The table below lists the outward shift of the neighbours, density of states near the Fermi level and maximum shift of a host atom of 7 point defects in crystals that contain tungsten, all calculated with r2SCAN in the unnamed plane-wave code.

| crystal | crystal structure | defect | mean outward shift of neighbours (Å) | DOS within 0.4 eV of the Fermi level (states/eV per atom) | max. shift of a host atom (Å) |
|---|---|---|---|---|---|
| W3MoSi8 | Cmmm | W vacancy (site 1 of 2), cell of 35 atoms | -0.04 | 0.11 | 0.08 |
| TiWC2 | P-6m2 | Ti-on-W antisite, cell of 32 atoms | 0.02 | 0.35 | 0.05 |
| WMo3N4 | P-3m1 | N vacancy (next to 3 Mo and 3 W), cell of 31 atoms | -0.02 | 0.39 | 0.07 |
| Ta3WMo2 | Amm2 | Ta-on-Mo antisite (8-fold site), cell of 24 atoms | 0.03 | 0.71 | 0.05 |
| TiWSi3C5 | P3m1 | C vacancy (next to 1 Si and 3 Ti), cell of 39 atoms | -0.09 | 0.31 | 0.20 |
| Ta2W2Si7Ge | Cm | Si vacancy (site 3 of 7), cell of 35 atoms | 0.00 | 0.29 | 0.10 |
| Ti3Al8W | Amm2 | Al-on-Ti antisite (site 3 of 3), cell of 36 atoms | -0.02 | 0.47 | 0.09 |

If you take the 3 entries that contain silicon, their maximum shift of a host atom averages 0.13 Å. For the others the average is 0.07 Å. As a rough rule, crystals with a larger maximum shift of a host atom here tend to have a smaller outward shift of the neighbours, though not in every case. For the Si vacancy in Ta2W2Si7Ge and the W vacancy in W3MoSi8, the maximum shift of a host atom is 0.10 Å and 0.08 Å, and the outward shift of the neighbours is 0.00 Å and -0.04 Å. Here the crystal with the larger maximum shift of a host atom has the larger outward shift of the neighbours, against the tendency.